Computed minimum optical phonon frequency and basal-plane lattice thermal conductivity at 300 K, crystals of space group I-42m that contain sulfur

For 6 crystals of space group I-42m that contain sulfur, minimum optical phonon frequency and basal-plane lattice thermal conductivity at 300 K were calculated with r2SCAN, using the unnamed plane-wave code. The results are collected below.

```json
[
  {"crystal": "Zn2GaCuS4", "min. optical phonon at Γ (cm⁻¹)": 87.40, "basal-plane lattice thermal conductivity at 300 K (W/(m K))": 15.4},
  {"crystal": "Cu3SbS4", "min. optical phonon at Γ (cm⁻¹)": 73.15, "basal-plane lattice thermal conductivity at 300 K (W/(m K))": 6.5},
  {"crystal": "Zn2AlCuS4", "min. optical phonon at Γ (cm⁻¹)": 86.85, "basal-plane lattice thermal conductivity at 300 K (W/(m K))": 12.0},
  {"crystal": "Cu2HgSnS4", "min. optical phonon at Γ (cm⁻¹)": 44.49, "basal-plane lattice thermal conductivity at 300 K (W/(m K))": 2.3},
  {"crystal": "Zn2InCuS4", "min. optical phonon at Γ (cm⁻¹)": 82.65, "basal-plane lattice thermal conductivity at 300 K (W/(m K))": 13.1},
  {"crystal": "Cu2ZnSnS4", "min. optical phonon at Γ (cm⁻¹)": 75.22, "basal-plane lattice thermal conductivity at 300 K (W/(m K))": 10.0}
]
```

Zn2GaCuS4 has the highest minimum optical phonon frequency in the table (87.40 cm⁻¹), and Cu2HgSnS4 has the lowest minimum optical phonon frequency (44.49 cm⁻¹). Basal-plane lattice thermal conductivity at 300 K and minimum optical phonon frequency mostly change together, with higher basal-plane lattice thermal conductivities at 300 K going along with higher minimum optical phonon frequencies. Compare Zn2InCuS4 and Zn2AlCuS4. With 13.1 W/(m K), the basal-plane lattice thermal conductivity at 300 K of Zn2InCuS4 is higher than the 12.0 W/(m K) of Zn2AlCuS4, yet its minimum optical phonon frequency, 82.65 cm⁻¹, is lower than 86.85 cm⁻¹. Calculations of this kind do not show whether all of these crystals can be made. Some exist only on paper.